**Maximum gap near the Fermi level, distance to the site's neighbours, change in volume per atom and substitution energy of point defects in crystals that contain lithium**

The maximum gap near the Fermi level, distance to the site's neighbours, change in volume per atom and substitution energy shown for the following 16 point defects in crystals that contain lithium were obtained by calculation, with PBEsol as the method and GPAW as the code.

```
crystal      crystal structure                                                               defect  max. gap near the Fermi level (eV)  mean distance to neighbours (Å)  change in volume (%)  substitution energy (eV)
Li2Cu2TeSe                P4mm                                           As-doped, cell of 24 atoms                               0.690                           2.6024                -2.587                       0.3
K3LiGe4                   Pnma                                           Sr-doped, cell of 32 atoms                               0.818                           3.8065                -1.116                       0.1
CaLiP                    P-62m                                           Zn-doped, cell of 27 atoms                               1.290                           2.9536                -0.650                       1.7
LiCl                      Immm   S-doped, +1.5% biaxial strain in the (110) plane, cell of 54 atoms                               4.883                           2.5612                -0.392                       3.4
SrLi4Se2Br2             P4/mmm                                           Sb-doped, cell of 36 atoms                               0.885                           2.7831                -0.372                       3.3
Li2GePbS4                I-42m                                           Al-doped, cell of 32 atoms                               2.072                           2.2490                -0.264                      -0.5
LiH                       R-3m  Zn-doped, −2.4% biaxial strain in the (111) plane, cell of 32 atoms                               2.407                           1.8739                 0.090                       2.6
Li2AlInSe4                 I-4                                           Si-doped, cell of 32 atoms                               1.914                           2.3981                 0.582                       2.4
LiGaTe2                  I-42d                                           Ge-doped, cell of 40 atoms                               0.836                           2.7287                 0.632                       1.4
Li3BS3                    Pnma                                           Ge-doped, cell of 28 atoms                               1.508                           2.2423                 0.986                       1.2
LiBr                  wurtzite                                           Na-doped, cell of 36 atoms                               4.710                           2.7776                 1.905                       0.2
LiAlS2                    P3m1                                           Sn-doped, cell of 36 atoms                               0.874                           2.6136                 2.460                       2.1
LiGa2AgTe4                 I-4                                            K-doped, cell of 32 atoms                               1.063                           3.1311                 3.676                      -0.5
LiZnP             half-Heusler                                           Pb-doped, cell of 48 atoms                               1.044                           2.7085                 3.870                       4.7
LiC                       Immm                                           Ca-doped, cell of 32 atoms                               2.846                           2.5253                 3.956                       0.7
CsLi2Cl3                  Cmcm                                           Zn-doped, cell of 24 atoms                               3.061                           2.5632                 4.599                       3.6
```

- Knowing the distance to the site's neighbours of a crystal here says little about its substitution energy.
- The mean substitution energy is 0.4 eV among the 3 crystals that contain tellurium and 2.0 eV among those that do not.
- The distance to the site's neighbours of Ca-doped LiC, 2.5253 Å, is close to the 2.5632 Å of Zn-doped CsLi2Cl3. Their values of the substitution energy are well apart, 0.7 eV and 3.6 eV.

The defects are neutral, and their energies are for atoms exchanged with the pure elements.